Computed formation energy, band gap and volume per atom of selected crystals that contain oxygen

Below are the formation energy, band gap and volume per atom of 11 crystals that contain oxygen. They were calculated, not measured. The method was r2SCAN, and the program was VASP. Unlike the other columns, the mean atomic mass is fixed by the formula.

\begin{tabular}{lrrrr}
\hline
crystal & mean atomic mass (u) & formation energy (eV/atom) & band gap (eV) & volume per atom (Å³) \\
\hline
ZnCu2O4 (I4\_1/a) & 37 & -0.87 & 0.82 & 9.703 \\
InCu2BO4 (I-4) & 40 & -1.38 & 0.00 & 10.711 \\
LaInAg2Se2O2 (P4mm) & 82 & -1.45 & 0.00 & 19.038 \\
WBi2O6 (Cmce) & 78 & -1.84 & 1.01 & 13.547 \\
Hf2O (CdI2 type) & 124 & -1.92 & 0.00 & 15.152 \\
SrGeO3 (P6\_3mc) & 42 & -2.39 & 4.08 & 13.183 \\
PbZrO3 (Pnma) & 69 & -2.76 & 3.15 & 14.147 \\
Mg5ZnO6 (C2/m) & 24 & -2.79 & 4.43 & 9.322 \\
Sr2HfFeO6 (Fm-3m) & 51 & -2.94 & 0.00 & 12.061 \\
TiVO4 (Cm) & 27 & -3.00 & 0.55 & 11.679 \\
SrHfO3 (R-3c) & 63 & -3.75 & 4.70 & 13.607 \\
\hline
\end{tabular}

In most pairs of crystals, the one with the larger volume per atom also has the higher mean atomic mass. LaInAg2Se2O2 and Hf2O go against this tendency. LaInAg2Se2O2 has the larger volume per atom, 19.038 Å³ against 15.152 Å³. Yet its mean atomic mass is lower, 82 u against 124 u. LaInAg2Se2O2 has the largest volume per atom of the table, 19.038 Å³. Mg5ZnO6 has the smallest, 9.322 Å³.